**Calculated density of states at the Fermi level and shear modulus of crystals that contain selenium**

For 9 crystals that contain selenium, the density of states at the Fermi level and shear modulus were computed with PBE+D3(BJ) using VASP, and the results are collected in the following table. The mean atomic mass listed for each crystal is fixed by its formula rather than computed.

<table>
<tr><th>crystal</th><th>structure</th><th>mean atomic mass (u)</th><th>DOS at the Fermi level (states/eV per atom)</th><th>shear modulus (GPa)</th></tr>
<tr><td>HfSnSe2S2</td><td>P2/m</td><td>86.5</td><td>0.146</td><td>19.71</td></tr>
<tr><td>GeSnSe4</td><td>P-3m1</td><td>84.5</td><td>0.167</td><td>18.56</td></tr>
<tr><td>TiSnSe4</td><td>P-3m1</td><td>80.4</td><td>0.192</td><td>21.69</td></tr>
<tr><td>TiSeS</td><td>P-3m1</td><td>53.0</td><td>0.285</td><td>33.53</td></tr>
<tr><td>GaSe</td><td>P6_3/mmc</td><td>74.3</td><td>0.363</td><td>19.26</td></tr>
<tr><td>Ti2Te3Se</td><td>P3m1</td><td>92.9</td><td>0.409</td><td>12.85</td></tr>
<tr><td>SnSeS</td><td>P-3m1</td><td>76.6</td><td>0.429</td><td>21.34</td></tr>
<tr><td>NbSeS</td><td>R3m</td><td>68.0</td><td>0.923</td><td>32.92</td></tr>
<tr><td>NbSeS</td><td>P6_3mc</td><td>68.0</td><td>0.991</td><td>22.81</td></tr>
</table>

When the crystals are compared in pairs, the one with the higher mean atomic mass usually has the lower shear modulus. A counterexample is TiSnSe4, whose mean atomic mass (80.4 u) is higher than that of GaSe (74.3 u) but whose shear modulus (21.69 GPa) is higher than the value for GaSe (19.26 GPa).